Calculated density and volume per atom of crystals of space group Fm-3m

Calculations with AM05 in VASP gave the density and volume per atom of the 11 crystals of space group Fm-3m shown below.

```
crystal	density (g/cm³)	volume per atom (Å³)
LiPt7	19.730	14.44
Cu7Au	10.958	12.16
In2Co6CN	9.337	10.84
Ba2HfTiO6	7.395	13.41
Ba2MgWO6	7.269	13.22
ThC12	6.667	7.21
ThGa12	6.252	21.84
Ba2MgWSe6	6.101	26.04
Ba2MgWS6	4.952	22.64
Cs2MoCl6	3.290	32.22
K2NaScF6	2.767	15.61
```

A higher density generally goes with a smaller volume per atom. Compare LiPt7 and ThC12. The density is higher for LiPt7 (19.730 g/cm³) than for ThC12 (6.667 g/cm³), while the volume per atom is larger for LiPt7 (14.44 Å³) than for ThC12 (7.21 Å³). The volume per atom increases at every step along Ba2MgWO6 13.22 Å³, Ba2MgWS6 22.64 Å³, Ba2MgWSe6 26.04 Å³, where a single element is replaced by the one below it in the same group.